The data set covers 6 crystals of space group R3m. For each crystal it gives band gap and volume per atom, calculated with PBE using GPAW 26.7.0. Expect the PBE band gaps to be somewhat low. Measured gaps are usually larger.

| crystal | band gap (eV) | volume per atom (Å³) |
|---|---|---|
| Ti2AlPt2P | 0.67 | 17.46 |
| CrAuS2 | 0.38 | 18.32 |
| CrCuS2 | 0.38 | 16.54 |
| CrAgS2 | 0.77 | 18.44 |
| NbSiC2 | 0.00 | 12.39 |
| TaAlSiC | 0.00 | 13.35 |

In CrCuS2 0.38 eV, CrAgS2 0.77 eV, CrAuS2 0.38 eV, one element goes down its group of the periodic table. The band gap rises and falls along the series. Crystals with a larger volume per atom mostly have a larger band gap as well. CrAuS2 and Ti2AlPt2P run against this tendency. The volume per atom of CrAuS2 is larger, at 18.32 Å³ against 17.46 Å³. Yet its band gap is smaller, at 0.38 eV against 0.67 eV.